The net spin moment per atom and mean nearest-neighbour distance reported here for 17 single layers are calculated values. I obtained them with r2SCAN, as implemented in the unnamed plane-wave code, and list them in the table.

| crystal | net moment per atom (μB) | mean nearest-neighbour distance (Å) |
|---|---|---|
| MnSb2F12 | 0.333 | 1.910 |
| Cr4BrCl3O4 | 1.000 | 2.106 |
| Cr4Br3ClO4 | 1.000 | 2.130 |
| VBrO | 0.667 | 2.151 |
| V2Br3F3 | 0.500 | 2.190 |
| V2Br3ClF2 | 0.500 | 2.229 |
| GaNiS2Cl2 | 0.027 | 2.305 |
| GaNiS2BrCl | 0.029 | 2.333 |
| V2ReMoSeS7 | 0.083 | 2.361 |
| NiCl2 | 0.667 | 2.397 |
| CoCl2 | 1.000 | 2.437 |
| VSnS4 | 0.167 | 2.438 |
| VBiP2Br2 | 0.054 | 2.499 |
| MnPTe3 | 0.991 | 2.504 |
| RuBr3 | 0.250 | 2.505 |
| VWSe4 | 0.159 | 2.506 |
| CoBr2 | 1.000 | 2.589 |

With mean nearest-neighbour distances of 2.504 Å and 2.506 Å, MnPTe3 and VWSe4 are almost alike in this respect. Their net spin moments per atom, however, are distinctly different: 0.991 μB and 0.159 μB. The net spin moments per atom and mean nearest-neighbour distances in the table do not vary together in any evident manner. Splitting the table, the 4 crystals that contain sulfur average 0.076 μB in net spin moment per atom, while the others average 0.625 μB.